### Calculated maximum atomic spin moment and gap between filled and empty levels for point defects in crystals that contain selenium

For 8 point defects in crystals that contain selenium, the maximum atomic spin moment and gap between filled and empty levels were calculated with PBE using GPAW, and the results are collected below. The structures used here come from an earlier relaxation with r2SCAN.

```
crystal   crystal structure                                     defect  max. spin moment of an atom (μB)  gap between filled and empty levels (eV)
ZnBeSe2                 R3m           H interstitial, cell of 29 atoms                             0.154                                       0.6
Mg3Se2S               I-4m2                                     10% Sb                             0.256                                       0.3
Mg3Te2Se              I-4m2                                   16.7% Mn                             4.165                                       1.7
RbLiSe               P4/nmm                 Pt-doped, cell of 24 atoms                             0.484                                       0.0
WTeSe                     –  W-on-Te antisite, sheet, cell of 36 atoms                             0.860                                       0.0
Sn2SeS3                Imm2  S vacancy (site 1 of 3), cell of 23 atoms                             0.004                                       0.0
Sc2MnSe4             spinel               Sc vacancy, cell of 27 atoms                             4.040                                       0.0
Ga6Se5S                   –          As-doped, sheet, cell of 36 atoms                             0.173                                       0.1
```

The maximum atomic spin moment ranges from 0.004 μB for the S vacancy in Sn2SeS3 up to 4.165 μB for Mg3Te2Se with 16.7% Mn. No clear link between the maximum atomic spin moment and the gap between filled and empty levels shows up in these results. On average, the maximum atomic spin moment comes to 0.144 μB for the 3 crystals that contain sulfur and to 1.941 μB for the remaining ones.